### Density, Young's modulus, maximum atomic spin moment and elastic constant C11 of crystals of two elements

The table below lists density, Young's modulus, maximum atomic spin moment and elastic constant C11 for 6 crystals of two elements, calculated with PBE in VASP 6.6.1.

```
crystal             density (g/cm³)  Young's modulus (GPa)  max. spin moment of an atom (μB)  C11 (GPa)
MnAu (CsCl type)              12.78                     95                              3.88        132
Fe3Pt (Cu3Au type)            11.55                     83                              2.72        185
GdTl3 (Cu3Au type)            11.52                     44                              6.77         59
Co4N (Pm-3m)                   8.05                    253                              1.93        398
ErH2 (fluorite)                7.86                    112                              2.48        106
AlCo3 (Cu3Au type)             7.42                    116                              1.32        200
```

In most pairs of crystals, the one with the larger maximum atomic spin moment has the lower Young's modulus. MnAu and Fe3Pt do not fit this pattern. Maximum atomic spin moment is larger for MnAu (3.88 μB against 2.72 μB), while its Young's modulus is higher (95 GPa against 83 GPa). At the top of the Young's modulus range is Co4N with 253 GPa. At the bottom is GdTl3 with 44 GPa.